Calculated bulk modulus, elastic constant C11, density and Young's modulus for crystals of space group R3m

The table below lists bulk modulus, elastic constant C11, density and Young's modulus for 12 crystals of space group R3m, all calculated with SevenNet-0 in SevenNet 0.13.0. Some of the crystals listed exist only on paper, and calculations of this kind do not settle whether all of them can be made.

| crystal | bulk modulus (GPa) | C11 (GPa) | density (g/cm³) | Young's modulus (GPa) |
|---|---|---|---|---|
| HfVMoC2 | 244 | 339 | 9.41 | 202.0 |
| Hf2Nb2CrN5 | 249 | 329 | 10.10 | 135.0 |
| Sc2Al3In2N7 | 183 | 299 | 5.57 | 213.9 |
| GaB4AsP4 | 124 | 192 | 3.80 | 129.6 |
| Zn2Al2CdO6 | 149 | 191 | 5.16 | 106.3 |
| SrEuNF | 60 | 112 | 6.13 | 80.9 |
| GaIn6P7 | 58 | 97 | 4.52 | 74.9 |
| Mg4CdS5 | 53 | 87 | 2.59 | 54.9 |
| NaGdSeS | 38 | 77 | 4.81 | 52.4 |
| ZnBe2Cd2Te5 | 44 | 65 | 5.41 | 37.0 |
| AlAuTe2 | 45 | 55 | 6.36 | 23.4 |
| Ba3Na2Sr3 | 19 | 29 | 2.79 | 17.5 |

Mostly, the crystals with a higher Young's modulus also show a higher elastic constant C11. Against the tendency, Sc2Al3In2N7 and HfVMoC2 stand the other way round in elastic constant C11: Sc2Al3In2N7 has the higher Young's modulus (213.9 GPa vs. 202.0 GPa), but an elastic constant C11 of 299 GPa, which is lower than 339 GPa. The 3 crystals that contain nitrogen have a mean elastic constant C11 of 247 GPa, the others one of 126 GPa.